Survey of mean nearest-neighbour distance and surface energy across films that contain nickel

This table reports calculated mean nearest-neighbour distance and surface energy for 10 films that contain nickel. All values come from PET-OMat-S calculations performed in UPET 0.3.1.

```
crystal,crystal structure,film,mean nearest-neighbour distance (Å),surface energy (J/m²)
CdNiSb4(001),P2_1/c,13.3 Å,2.672,0.29
NiS2(110),Pa-3,3.9 Å,2.098,0.52
SrNiAgAs2(100),I-4m2,4.3 Å,2.560,0.56
ScNiSb(110),half-Heusler,10.7 Å,2.566,1.33
NiCu4(001),C2/m,16.3 Å,2.492,1.68
LaNiPtSi2(100),I4mm,8.3 Å,2.502,1.21
ZnNiSn8(100),C222,6.5 Å,2.729,0.30
NiCuTe2(10-10),P-3m1,3.6 Å,2.616,0.40
CoNiGe2(010),Pmn2_1,10.7 Å,2.358,1.90
TiNi(010),P2_1/m,8.0 Å,2.444,2.05
```

An inverse relation between surface energy and mean nearest-neighbour distance is apparent. Crystals whose surface energy is higher generally have a smaller mean nearest-neighbour distance, though not in every case. One departure from the trend concerns ScNiSb(110) and NiS2(110). With 1.33 J/m² against 0.52 J/m², ScNiSb(110) has the higher surface energy, but its mean nearest-neighbour distance (2.566 Å) is larger than that of NiS2(110) (2.098 Å). TiNi(010) shows the highest surface energy in the set, 2.05 J/m², while the lowest surface energy, 0.29 J/m², is found for CdNiSb4(001).